Calculated volume per atom and minimum direct gap of crystals of space group P4_12_12

The table below lists the volume per atom and minimum direct gap of 6 crystals of space group P4_12_12, as calculated with r2SCAN-L in VASP.

\begin{tabular}{lrr}
\hline
crystal & volume per atom (Å³) & minimum direct gap (eV) \\
\hline
GeTe2 & 34.76 & 1.01 \\
GeS2 & 23.68 & 2.35 \\
GeSe2 & 27.89 & 1.61 \\
SiO2 & 13.87 & 5.99 \\
CO2 & 7.61 & 7.00 \\
GeO2 & 14.31 & 3.55 \\
\hline
\end{tabular}

At the upper end of the range of minimum direct gaps stands CO2 with 7.00 eV, and at the lower end GeTe2 with 1.01 eV. Ordered by minimum direct gap, the crystals appear in exactly the reverse sequence of their order by volume per atom. For the 3 crystals that contain oxygen, the minimum direct gap averages 5.51 eV. The other crystals have a mean value of 1.66 eV.